Volume per atom and density across elemental crystals, computed values

The values in the table are computed ones: the volume per atom and density of 9 elemental crystals, from AM05 runs in JDFTx.

| crystal | structure | volume per atom (Å³) | density (g/cm³) |
|---|---|---|---|
| Rh | fcc | 13.49 | 12.67 |
| Al | Pm-3m | 19.56 | 2.29 |
| Sr | fcc | 54.37 | 2.68 |
| Ga | Pm-3m | 18.64 | 6.21 |
| Mo | bcc | 15.27 | 10.43 |
| Al | fcc | 16.10 | 2.78 |
| As | R-3m | 21.71 | 5.73 |
| Cu | fcc | 11.31 | 9.33 |
| Be | hcp | 7.83 | 1.91 |

Knowing the volume per atom of a crystal in this table tells you little about its density. Density is the mean atomic mass per atom divided by the volume per atom. Taking the mass in u and the volume in Å³, the factor 1.6605 gives the value in g/cm³. In the density column the two ends are Rh and Be: Rh has the highest density with 12.67 g/cm³, and Be the lowest density with 1.91 g/cm³.